We calculated the minimum direct gap, density and volume per atom of 18 crystals that contain nitrogen with RPBE in VASP, and the table collects the results. The mean atomic mass needs no calculation beyond the formula itself.

| crystal | structure | minimum direct gap (eV) | mean atomic mass (u) | density (g/cm³) | volume per atom (Å³) |
|---|---|---|---|---|---|
| Ti2N2O | Cmc2_1 | 2.09 | 28 | 2.7 | 17.1 |
| MgGeN2 | P2_1/c | 2.14 | 31 | 3.9 | 13.2 |
| AlBAsN | R3m | 0.56 | 32 | 4.1 | 12.9 |
| LuScN2 | P4/mmm | 0.17 | 62 | 8.0 | 12.8 |
| ScInN2 | P4/mmm | 0.51 | 47 | 6.2 | 12.6 |
| Sc3In2N5 | I4/mmm | 0.47 | 43 | 5.8 | 12.4 |
| GaN | zinc blende | 1.45 | 42 | 5.8 | 12.0 |
| Al5InN6 | P31m | 2.86 | 28 | 4.0 | 11.6 |
| Sc5GaN6 | P2/m | 0.42 | 32 | 4.5 | 11.5 |
| MgSiN2 | P3m1 | 1.38 | 20 | 3.0 | 11.3 |
| Sc5AlN6 | P2/m | 0.25 | 28 | 4.1 | 11.3 |
| ZnSiN2 | R3m | 0.51 | 30 | 4.6 | 11.0 |
| ZrSi2N4 | I-42d | 3.08 | 29 | 4.4 | 10.9 |
| HfSi2N4 | I-42d | 3.16 | 42 | 6.4 | 10.8 |
| Si2GeN4 | I-42d | 2.99 | 26 | 4.1 | 10.6 |
| ScAlN2 | P4/nmm | 0.36 | 25 | 4.0 | 10.4 |
| AlBN2 | Cm | 4.42 | 16 | 3.3 | 8.4 |
| AlBN2 | P-4m2 | 3.09 | 16 | 3.3 | 8.3 |

Of all entries, LuScN2 has the highest density (8.0 g/cm³) and Ti2N2O has the lowest (2.7 g/cm³). Crystals with a higher mean atomic mass mostly have a higher density as well. MgGeN2 and Sc5AlN6 go against this tendency: MgGeN2 has the higher mean atomic mass (31 u against 28 u), yet its density, 3.9 g/cm³, is lower than that of Sc5AlN6, 4.1 g/cm³. The volume per atom of MgGeN2 is 13.2 Å³, compared with 11.3 Å³ for Sc5AlN6. This explains why MgGeN2 is less dense despite its heavier atoms, because density equals mean atomic mass divided by volume per atom. A mean density of 5.4 g/cm³ holds for the 6 crystals that contain scandium, against 4.1 g/cm³ for the rest.